## Computed mean nearest-neighbour distance and density of states near the Fermi level, crystals of two elements

Calculations with AM05 in SIESTA gave the mean nearest-neighbour distance and density of states near the Fermi level shown below for 6 crystals of two elements. Unlike the other columns, the mean atomic mass is fixed by the formula alone.

| crystal | structure | mean nearest-neighbour distance (Å) | DOS within 0.2 eV of the Fermi level (states/eV per atom) | mean atomic mass (u) |
|---|---|---|---|---|
| BaCd | CsCl type | 3.579 | 0.64 | 124.9 |
| Cu2C | Pnnm | 1.943 | 0.46 | 46.4 |
| CdTe | rock salt | 3.013 | 0.42 | 120.0 |
| Ga3Ag2 | P-3m1 | 2.639 | 0.41 | 85.0 |
| SrAu5 | P6/mmm | 2.887 | 0.33 | 178.7 |
| RuSi | CsCl type | 2.521 | 0.11 | 64.6 |

The mean nearest-neighbour distance and the mean atomic mass tend to rise together. Where the mean nearest-neighbour distance is larger, the mean atomic mass is mostly higher. BaCd departs from the tendency relative to SrAu5: a larger mean nearest-neighbour distance (3.579 Å against 2.887 Å) with a lower mean atomic mass (124.9 u against 178.7 u). The mean nearest-neighbour distance ranges from 1.943 Å for Cu2C to 3.579 Å for BaCd.